# Band gap, ionisation energy and electron affinity of films with (10-10) faces

This table contains 13 films with (10-10) faces with their band gap, ionisation energy and electron affinity, calculated with HSE06@PBE in GPAW. Input structures: relaxed with PBEsol.

```
crystal,crystal structure,film,band gap (eV),ionisation energy (eV),electron affinity (eV)
Ga5InN6(10-10),P31m,14.6 Å,2.639,6.79,4.15
LiAgCl2(10-10),R-3m,5.4 Å,3.986,7.10,3.12
MgSe(10-10),wurtzite,11.0 Å,3.589,6.88,3.29
SrCa2F6(10-10),P-3m1,10.2 Å,7.831,9.03,1.20
BaCa2F6(10-10),P-3m1,14.0 Å,7.555,8.52,0.96
KTlCl2(10-10),P-3m1,7.5 Å,4.644,6.79,2.15
LiGaS2(10-10),P-3m1,15.3 Å,2.267,6.86,4.59
AlSb(10-10),wurtzite,11.3 Å,1.576,5.15,3.57
GaInO3(10-10),P6_3/mmc,8.6 Å,2.686,7.38,4.69
LuF3(10-10),P-3m1,13.2 Å,9.908,11.45,1.55
GaN(10-10),wurtzite,8.3 Å,2.831,6.54,3.71
ZnO(10-10),wurtzite,14.0 Å,2.515,7.32,4.80
K2GeF6(10-10),P-3m1,4.9 Å,8.059,8.95,0.89
```

The data show a general tendency for electron affinity to fall as band gap rises. The tendency does not hold for GaInO3(10-10) compared with AlSb(10-10). Although GaInO3(10-10) has the larger band gap (2.686 eV, against 1.576 eV for AlSb(10-10)), its electron affinity of 4.69 eV is larger than the 3.57 eV of AlSb(10-10). The largest value of electron affinity belongs to ZnO(10-10) (4.80 eV), the smallest to K2GeF6(10-10) (0.89 eV).